Table of formation energy and density for crystals that contain hafnium

Listed here are 10 crystals that contain hafnium with their formation energy and density. The values come from calculations with r2SCAN, run in the unnamed plane-wave code. Unlike the other columns, the mean atomic mass requires no calculation beyond the formula.

| crystal | formation energy (eV/atom) | mean atomic mass (u) | density (g/cm³) |
|---|---|---|---|
| HfTa2Nb2C5 (R3m) | -0.817 | 79 | 11.44 |
| HfPbO3 (I4/mcm) | -2.749 | 87 | 10.36 |
| Hf5TiTe6 (P-62m) | -0.754 | 142 | 10.20 |
| HfNb3N4 (I4/mmm) | -1.307 | 64 | 9.73 |
| HfNbB4 (P6/mmm) | -0.914 | 52 | 9.13 |
| HfTi2MoN4 (P4mm) | -1.476 | 53 | 8.64 |
| ZrHf3Si4Se2S2 (I4mm) | -1.198 | 80 | 7.46 |
| ZrHfCd2O6 (P4/mmm) | -2.407 | 59 | 7.19 |
| SrCaHfSnO6 (Pmmm) | -2.980 | 52 | 6.42 |
| MgSc2HfO6 (R3) | -3.622 | 39 | 5.58 |

- The density ranges from 5.58 g/cm³ for MgSc2HfO6 to 11.44 g/cm³ for HfTa2Nb2C5.
- The mean atomic mass and the density mostly rise together in this table.
- Against the trend, ZrHfCd2O6 combines a higher mean atomic mass than HfNbB4 (59 u versus 52 u) with a lower density (7.19 g/cm³ versus 9.13 g/cm³).
- That ZrHfCd2O6 is less dense than HfNbB4 while having heavier atoms follows from the volumes. Each atom of ZrHfCd2O6 takes up 13.641 Å³, each atom of HfNbB4 9.538 Å³, and density is the mean atomic mass divided by this volume.
- In the comparison of Hf5TiTe6 with HfTa2Nb2C5, too, the tendency does not hold. With 142 u, Hf5TiTe6 has the higher mean atomic mass of the two (HfTa2Nb2C5: 79 u), yet its density of 10.20 g/cm³ is lower than the 11.44 g/cm³ found for HfTa2Nb2C5.
- The lower density of Hf5TiTe6 compared with HfTa2Nb2C5, despite its heavier atoms, comes from the volume per atom, which is 23.144 Å³ for Hf5TiTe6 and 11.415 Å³ for HfTa2Nb2C5. Since density is the mean atomic mass divided by this volume, the volume difference decides the result.
- Split by whether they contain niobium, the crystals give mean densities of 10.10 g/cm³ for the 3 that do and 7.98 g/cm³ for the others.